**Effective electron mass and band gap in crystals that contain oxygen**

For 9 crystals that contain oxygen, effective electron mass and band gap were calculated with PBE, using SIESTA 5.4.2. The table gives the results. Before these calculations, all structures had been relaxed with r2SCAN. Mean atomic masses come from the formulas, not from the calculations.

| crystal | mean atomic mass (u) | electron mass (mₑ) | band gap (eV) |
|---|---|---|---|
| Li2SO4 (P2_1/c) | 16 | 0.64 | 6.287 |
| ScAlO3 (R-3) | 24 | 2.46 | 4.411 |
| Mg4ZnCdO6 (Pm) | 31 | 0.28 | 2.519 |
| YZrNO2 (Pmma) | 45 | 0.43 | 0.902 |
| LaScO3 (cubic perovskite) | 46 | 0.75 | 2.829 |
| NaScW2O8 (I-4) | 47 | 2.07 | 3.197 |
| LaYO3 (P3m1) | 55 | 1.02 | 4.004 |
| Ba2ZrPbO6 (P4/mmm) | 67 | 0.19 | 0.359 |
| Hf3SnPb2O9 (P-3m1) | 81 | 0.28 | 2.192 |

Of all entries, ScAlO3 shows the largest effective electron mass (2.46 mₑ) and Ba2ZrPbO6 the smallest (0.19 mₑ). Effective electron mass and band gap tend to rise together. A larger effective electron mass usually comes with a larger band gap. Against the trend, NaScW2O8 has a larger effective electron mass than Li2SO4, 2.07 mₑ against 0.64 mₑ, and a band gap that is smaller, 3.197 eV against 6.287 eV.